**Defect formation energy, outward shift of the neighbours and maximum shift of a host atom computed for point defects in crystals that contain cadmium**

For 14 point defects in crystals that contain cadmium, the defect formation energy, outward shift of the neighbours and maximum shift of a host atom given below were obtained from PET-OMAD-S calculations performed with UPET.

```
crystal      crystal structure                                                                                    defect  defect formation energy (eV)  mean outward shift of neighbours (Å)  max. shift of a host atom (Å)
Cd4TeSe2S                   Pm  Te-on-Se antisite (site 2 of 2), −1% biaxial strain in the (001) plane, cell of 32 atoms                         0.524                                 0.135                          0.149
Cd4Se3S                  Pm-3m                                                              Se vacancy, cell of 31 atoms                         1.849                                 0.064                          0.277
CdHgSeS                    R3m                                                       Hg-on-Cd antisite, cell of 28 atoms                         0.840                                 0.017                          0.025
SrCd2Sb2                 P-3m1                                                       Cd-on-Sb antisite, cell of 30 atoms                         1.843                                 0.012                          0.187
CdHg3Te3Se                Pmm2                                                       Hg-on-Cd antisite, cell of 32 atoms                         0.484                                 0.005                          0.009
Ti4AlCdC2                P-6m2                                                              Al vacancy, cell of 31 atoms                         2.510                                -0.004                          0.032
MgCdSeS                   Pmm2                                                        S-on-Se antisite, cell of 32 atoms                        -0.285                                -0.092                          0.102
Zn3BeCd4Te8                 Pm                                         Zn-on-Cd antisite (site 2 of 4), cell of 32 atoms                        -0.104                                -0.130                          0.155
ZnCd2Te3                 I-4m2                                                       Zn-on-Cd antisite, cell of 30 atoms                        -0.017                                -0.140                          0.149
MgZnCd2O4                   Pm                                         Zn-on-Cd antisite (site 2 of 2), cell of 32 atoms                        -0.832                                -0.184                          0.219
Cd2TeS                   P-4m2                                                              Te vacancy, cell of 31 atoms                         2.098                                -0.192                          0.801
Cd2TeSe                  P-4m2                                                              Se vacancy, cell of 31 atoms                         2.674                                -0.289                          0.834
Cd5HgSe3S3                P3m1                                                 S vacancy (site 3 of 3), cell of 35 atoms                         2.691                                -0.376                          0.858
CdHgTeSe                   R3m                                                              Te vacancy, cell of 27 atoms                         1.260                                -0.444                          0.857
```

Of all entries, the Te-on-Se antisite in Cd4TeSe2S shows the largest outward shift of the neighbours, 0.135 Å, and the Te vacancy in CdHgTeSe the smallest, -0.444 Å. The maximum shift of a host atom tends to be smaller where the outward shift of the neighbours is larger, although the trend is not strict.

Not all crystals follow this pattern. The outward shift of the neighbours is larger for the Se vacancy in Cd4Se3S (0.064 Å) than for the S-on-Se antisite in MgCdSeS (-0.092 Å), whereas the maximum shift of a host atom of the Se vacancy in Cd4Se3S (0.277 Å) is larger than that of the S-on-Se antisite in MgCdSeS (0.102 Å). Another departure concerns the Te-on-Se antisite in Cd4TeSe2S, whose outward shift of the neighbours of 0.135 Å exceeds the 0.005 Å of the Hg-on-Cd antisite in CdHg3Te3Se, while its maximum shift of a host atom of 0.149 Å is larger than the 0.009 Å obtained for the Hg-on-Cd antisite in CdHg3Te3Se. Each defect is taken to be neutral, and the energies refer to atoms added or removed by exchange with the pure elements.